Here is what I got for 13 crystals that contain selenium. The table lists their density and band gap, all calculated with r2SCAN in GPAW.

| crystal | structure | density (g/cm³) | band gap (eV) |
|---|---|---|---|
| In4Cu2AsPSe4 | C222 | 5.49 | 0.00 |
| Hg4Te2SeS | P-42m | 7.67 | 0.00 |
| AuBiSe2 | R-3m | 9.61 | 0.00 |
| Ba2ZnWSe6 | Fm-3m | 6.30 | 0.00 |
| LiPSe2 | C2/m | 3.71 | 0.23 |
| KNbSe3 | R3m | 4.44 | 0.34 |
| BiSbTe2Se | Cm | 6.59 | 0.62 |
| Zn2Cd2SeS3 | P3m1 | 4.78 | 1.21 |
| MgZn2HgSe4 | Pmm2 | 5.54 | 1.23 |
| ZnCdSeS | Pm | 5.03 | 1.40 |
| MgZnCdSe3 | P3m1 | 4.70 | 1.59 |
| Ca4Te3Se | P-4m2 | 3.43 | 3.04 |
| KLiSe | P4/nmm | 2.84 | 3.23 |

The density ranges from 2.84 g/cm³ for KLiSe up to 9.61 g/cm³ for AuBiSe2. The density and the band gap run against each other fairly well: a higher density mostly means a smaller band gap, with some exceptions. I'd point to MgZn2HgSe4 and LiPSe2 as one exception. The density is 5.54 g/cm³ for MgZn2HgSe4 and 3.71 g/cm³ for LiPSe2, while the band gap is 1.23 eV for MgZn2HgSe4 and 0.23 eV for LiPSe2, so the band gap of MgZn2HgSe4 is larger despite its higher density.

Calculations of this kind don't tell you whether all of these crystals can actually be made, and some of them exist only on paper.